Using UPET, we computed the volumes per atom of 18 crystals of space group P-3m1 at the PET-MAD-S 1.6 level. The results are listed in the table. Unlike the other columns, the mean atomic mass does not result from the calculations and is obtained from the formula alone.

\begin{tabular}{lrr}
\hline
crystal & mean atomic mass (u) & volume per atom (Å³) \\
\hline
V3WC4 & 48.09 & 9.5 \\
NbAl5 & 37.97 & 16.4 \\
TiNb & 70.39 & 18.2 \\
Mo2C & 67.97 & 12.6 \\
Hf2TiC3 & 73.48 & 11.8 \\
LuF3 & 57.99 & 13.7 \\
Pb3TeS2 & 135.55 & 29.4 \\
InAu3Bi4 & 192.71 & 27.1 \\
GeSn2Te2Se & 107.37 & 28.8 \\
Ba3Nb2SnO9 & 57.37 & 15.4 \\
ZrAl4C4 & 27.47 & 11.8 \\
Al2GaH9 & 11.06 & 10.0 \\
TiCuS2 & 43.88 & 15.3 \\
KAgBr2 & 76.69 & 29.3 \\
Lu2GaInSe6 & 100.83 & 27.7 \\
RbAgI2 & 111.78 & 37.2 \\
Hf2TiN3 & 74.48 & 11.0 \\
Ge2SnTe3 & 107.80 & 28.5 \\
\hline
\end{tabular}

The largest volume per atom in the table belongs to RbAgI2 (37.2 Å³) and the smallest volume per atom to V3WC4 (9.5 Å³). In general, the mean atomic mass increases with the volume per atom, so that a larger volume per atom mostly goes along with a higher mean atomic mass. This trend is not without exceptions. NbAl5 has a larger volume per atom than Hf2TiN3 (16.4 Å³ against 11.0 Å³), yet its mean atomic mass is lower (37.97 u against 74.48 u). A similar inversion also appears for Ba3Nb2SnO9 relative to Hf2TiC3: its volume per atom is larger (15.4 Å³ against 11.8 Å³), while its mean atomic mass of 57.37 u is lower than the value of 73.48 u obtained for Hf2TiC3.